## Calculated formation energy and volume per atom of crystals that contain indium

The table lists the formation energy and volume per atom of 9 crystals that contain indium, as calculated at the SCAN level with VASP 6.6.1. The mean atomic mass was determined from the formula of each crystal, not from the calculations.

```
crystal           mean atomic mass (u)  formation energy (eV/atom)  volume per atom (Å³)
InAgBi2 (P-6m2)                    160                        0.09                 28.29
InI (Cmcm)                         121                       −0.64                 38.02
GaIn3Sb4 (P-43m)                   113                       −0.16                 33.17
GaInSb2 (P3m1)                     107                       −0.13                 31.68
GaIn3SbAs3 (Pm)                     95                       −0.24                 28.34
GaInAsP (Pmn2_1)                    73                       −0.36                 23.97
InN (rock salt)                     64                        0.08                 12.58
In2O3 (Pbcn)                        56                       −1.83                 12.33
ScIn3O6 (Cm)                        49                       −2.29                 12.87
```

The largest volume per atom in the table is found for InI (38.02 Å³), and the smallest for In2O3 (12.33 Å³). A tendency is observed for the volume per atom to be larger where the mean atomic mass is higher.

A departure from this tendency is seen for InAgBi2 and GaIn3Sb4. Although the mean atomic mass of InAgBi2 (160 u) is higher than that of GaIn3Sb4 (113 u), its volume per atom is smaller, at 28.29 Å³ against 33.17 Å³. For the 3 entries that contain antimony, the volume per atom averages 31.06 Å³. The remaining entries average 21.34 Å³.